# Mean nearest-neighbour distance and band gap of crystals of space group Amm2 that contain oxygen

The table lists the mean nearest-neighbour distance and band gap of 17 crystals of space group Amm2 that contain oxygen, calculated with PBE in VASP 6.6.1.

```
crystal,mean nearest-neighbour distance (Å),band gap (eV)
MgBe3O4,1.669,5.26
Sc2TaNbN4O2,1.957,1.29
NbInGe2O6,1.935,2.36
NbInPb2O6,2.049,2.68
Sr2Zr2Se5O,2.600,0.36
Ba2NbFeO6,2.145,0.00
Mg3ZnO4,1.970,2.47
MgCd2GeO4,2.039,0.28
Ca3Ti2SnO9,1.989,2.50
Cu3AuO8,1.910,0.00
ZrHf2GeO8,1.965,2.50
SrHf2SnO6,2.120,3.42
La3AlO6,2.128,3.07
BaHf2SnO6,2.150,3.49
NbInSn2O6,2.010,1.94
KYHf2O6,2.144,4.03
KScPb2O6,2.186,0.00
```

The band gap does not change monotonically along NbInGe2O6 2.36 eV, NbInSn2O6 1.94 eV, NbInPb2O6 2.68 eV, although only one element is replaced by the members of its group. No clear relation between the band gap and the mean nearest-neighbour distance can be seen in this table. The mean band gap is 3.36 eV for the 4 crystals that contain hafnium and 1.71 eV for all other crystals in the table.

These results do not indicate whether every listed crystal can be made. Some of the crystals exist only on paper.